## Density, density of states near the Fermi level, mean nearest-neighbour distance and band gap across crystals of space group C2/m that contain aluminium

Here are 10 crystals of space group C2/m that contain aluminium, each with its density, density of states near the Fermi level, mean nearest-neighbour distance and band gap. The numbers come from calculations with PBEsol, run in the unnamed code.

<table>
<tr><th>crystal</th><th>density (g/cm³)</th><th>DOS within 0.2 eV of the Fermi level (states/eV per atom)</th><th>mean nearest-neighbour distance (Å)</th><th>band gap (eV)</th></tr>
<tr><td>TiAl</td><td>3.9</td><td>0.7</td><td>2.7412</td><td>0.0</td></tr>
<tr><td>Al3Cu2</td><td>5.0</td><td>0.3</td><td>2.5549</td><td>0.0</td></tr>
<tr><td>TiAl5</td><td>3.2</td><td>0.7</td><td>2.7821</td><td>0.0</td></tr>
<tr><td>ZnAlIr4B4</td><td>13.6</td><td>0.2</td><td>2.2341</td><td>0.0</td></tr>
<tr><td>AlGaNi4Re2</td><td>11.9</td><td>1.1</td><td>2.4952</td><td>0.0</td></tr>
<tr><td>MgAl5</td><td>2.6</td><td>0.4</td><td>2.8431</td><td>0.0</td></tr>
<tr><td>Al5Cu3Ru2</td><td>6.7</td><td>0.4</td><td>2.5009</td><td>0.0</td></tr>
<tr><td>TiTaAl6</td><td>5.2</td><td>0.3</td><td>2.6938</td><td>0.0</td></tr>
<tr><td>Al5FeCu4</td><td>5.5</td><td>0.4</td><td>2.4331</td><td>0.0</td></tr>
<tr><td>TaAl6W</td><td>7.2</td><td>0.4</td><td>2.6861</td><td>0.0</td></tr>
</table>

At the top of the density scale sits ZnAlIr4B4, with 13.6 g/cm³. At the bottom sits MgAl5, with 2.6 g/cm³. In most cases, the crystals with the higher density show the smaller mean nearest-neighbour distance. The tendency does not hold for TaAl6W and Al5FeCu4. Of the two, TaAl6W has the higher density, at 7.2 g/cm³ compared with 5.5 g/cm³. But its mean nearest-neighbour distance of 2.6861 Å is larger than the 2.4331 Å of Al5FeCu4. Split the table in two. The 3 crystals that contain titanium average 4.1 g/cm³ in density, and the remaining ones average 7.5 g/cm³.